Calculated ionisation energy and band gap of films that contain tellurium

All values in the table were calculated with r2SCAN using the unnamed code. They cover the ionisation energy and band gap of 14 films that contain tellurium. Structure relaxation was done separately, with PBEsol, before these calculations.

\begin{tabular}{lrrrr}
\hline
crystal & crystal structure & film & ionisation energy (eV) & band gap (eV) \\
\hline
Ag2Te(010) & P2\_1/c & 4.4 Å & 4.36 & 0.5 \\
GeSnSb2Te5(010) & Cm & 12.2 Å & 4.54 & 0.6 \\
GeTe(001) & P4/nmm & 17.7 Å & 4.58 & 0.5 \\
Ge4Sn2Te3Se3(010) & Cm & 12.5 Å & 4.66 & 0.6 \\
ScGe2SbTe5(010) & Cm & 11.9 Å & 4.80 & 0.9 \\
PtSnTe4(110) & Imma & 11.4 Å & 4.98 & 0.2 \\
Sn3Te2Se(10-10) & P-3m1 & 7.6 Å & 4.98 & 0.6 \\
ZnHg4Te4Se(11-20) & R3m & 6.7 Å & 5.20 & 1.1 \\
Zn5TeSe2S2(010) & Imm2 & 8.0 Å & 5.43 & 2.0 \\
CdTe(110) & zinc blende & 11.5 Å & 5.48 & 1.8 \\
ZnHgTeSe(11-20) & R3m & 4.3 Å & 5.56 & 1.9 \\
In4Te3O3(010) & Cm & 8.3 Å & 5.70 & 1.2 \\
ZnBe2CdTe3Se(010) & Cm & 4.1 Å & 5.83 & 3.1 \\
WTeO6(10-10) & R-3 & 4.4 Å & 9.11 & 1.5 \\
\hline
\end{tabular}

Crystals with a larger band gap tend to have a higher ionisation energy as well. The trend does not hold for GeSnSb2Te5(010) compared with PtSnTe4(110). With a band gap of 0.6 eV against 0.2 eV, GeSnSb2Te5(010) still has the lower ionisation energy, 4.54 eV against 4.98 eV. Likewise, Zn5TeSe2S2(010) has a larger band gap than In4Te3O3(010) (2.0 eV vs. 1.2 eV) but the lower ionisation energy of the two (5.43 eV vs. 5.70 eV). In the table, PtSnTe4(110) has the smallest band gap, 0.2 eV, and ZnBe2CdTe3Se(010) the largest, 3.1 eV. Splitting the table into the 4 crystals that contain zinc and the rest gives mean band gaps of 2.0 eV and 0.8 eV.